The following table gives bulk modulus and elastic constant C11 for 8 crystals of space group P3m1 that contain carbon. These are calculated values, obtained with UPET 0.3.1 at the PET-OMAD-S level.

| crystal | bulk modulus (GPa) | C11 (GPa) |
|---|---|---|
| WMoSi2C4 | 227 | 340 |
| Si4PbC5 | 183 | 380 |
| Si4SnC5 | 192 | 399 |
| Si4GeC5 | 206 | 451 |
| TaNbWC3 | 311 | 484 |
| TiMoCN | 283 | 486 |
| TaV2RuCN3 | 308 | 496 |
| NbW2CN2 | 337 | 562 |

There is a general tendency for the elastic constant C11 to be higher where the bulk modulus is higher. Compare WMoSi2C4 with Si4SnC5: bulk modulus 227 GPa against 192 GPa, elastic constant C11 340 GPa against 399 GPa. Here the higher bulk modulus comes with a lower elastic constant C11, contrary to the tendency.